This entry collects distance to the site's neighbours and substitution energy of 10 carbon-doped crystals. We calculated everything with MACE-MPA-0, using MACE.

```
crystal    crystal structure                     defect  mean distance to neighbours (Å)  substitution energy (eV)
ScN                rock salt  C-doped, cell of 32 atoms                             2.29                      3.55
Si3Ge3N8                  R3  C-doped, cell of 28 atoms                             1.86                      2.25
ZrHf2TiN4               Pmmm  C-doped, cell of 32 atoms                             2.19                      1.24
HfB2                  P6/mmm  C-doped, cell of 24 atoms                             1.80                      1.82
TaNbN2                  Pmm2  C-doped, cell of 24 atoms                             2.23                      2.00
TaNbN                   P31m  C-doped, cell of 27 atoms                             2.18                      1.14
YAl3In2N6               P3m1  C-doped, cell of 48 atoms                             2.24                      3.12
ScTaN2              P6_3/mmc  C-doped, cell of 32 atoms                             2.24                      2.34
SrN2                  I4/mmm  C-doped, cell of 24 atoms                             1.21                      0.10
BaSiN2                  Cmce  C-doped, cell of 32 atoms                             1.82                      2.83
```

Distance to the site's neighbours and substitution energy tend to go up together here: where the distance to the site's neighbours is larger, the substitution energy is mostly higher as well. C-doped ZrHf2TiN4 and C-doped BaSiN2 don't fit this. The distance to the site's neighbours of C-doped ZrHf2TiN4 is larger (2.19 Å vs. 1.82 Å), but its substitution energy of 1.24 eV is lower than the 2.83 eV of C-doped BaSiN2.

Defect energies are for neutral defects, with atoms exchanged with the pure elements.